For 11 crystals of three elements, the degrees of spin polarisation near the Fermi level were calculated with revPBE, using SIESTA 5.4.2, and are summarised in the table. Prior to these calculations, the structures had been relaxed with PBE. Mean atomic masses were determined from the formulae and are not outputs of the calculations.

```
crystal    structure  degree of spin polarisation (%)  mean atomic mass (u)
VAl3N          Pm-3m                               92                  29.2
CsTiBr3     P6_3/mmc                               81                  84.1
NiRh2Sn      Heusler                               77                  95.8
VPd2Pb       Heusler                               56                 117.7
LiFeAs        P4/nmm                               53                  45.9
Co3Cu2Pt3        R3m                               51                 111.1
ZnCo3N         Pm-3m                               47                  51.2
MnFeNi6       P4/mmm                               43                  57.9
NbMnP2         P-3m1                               16                  52.4
VMnP2          P-3m1                                9                  42.0
Ni3Ru3P4        Pmm2                                8                  60.3
```

For the crystals listed, the mean atomic mass shows no clear dependence on the degree of spin polarisation near the Fermi level.